# Calculated formation energy and mean nearest-neighbour distance for crystals of space group P-3m1

For 9 crystals of space group P-3m1, the table gives the formation energy and mean nearest-neighbour distance as calculated with r2SCAN+SOC in the unnamed plane-wave code.

```
crystal   formation energy (eV/atom)  mean nearest-neighbour distance (Å)
Al3Cu2                         −0.20                                2.456
Nb3C2                          −0.62                                2.174
Y3Mg2Sn                        −0.40                                3.186
Zr3C2                          −0.90                                2.285
Ti3C2                          −0.90                                2.098
InAuSn2                        −0.05                                2.877
Ti2Nb4C3                       −0.65                                2.170
Y3Mg2In                        −0.34                                3.215
TiMo3N4                        −0.81                                2.153
```

On the whole, the crystals with the larger mean nearest-neighbour distance also have the higher formation energy. The tendency fails for Y3Mg2Sn against Al3Cu2: the mean nearest-neighbour distance of Y3Mg2Sn is larger (3.186 Å versus 2.456 Å), and still its formation energy is lower (−0.40 eV/atom versus −0.20 eV/atom). Splitting the table, we find a mean formation energy of −0.77 eV/atom among the 4 crystals that contain carbon and −0.36 eV/atom among the remaining ones.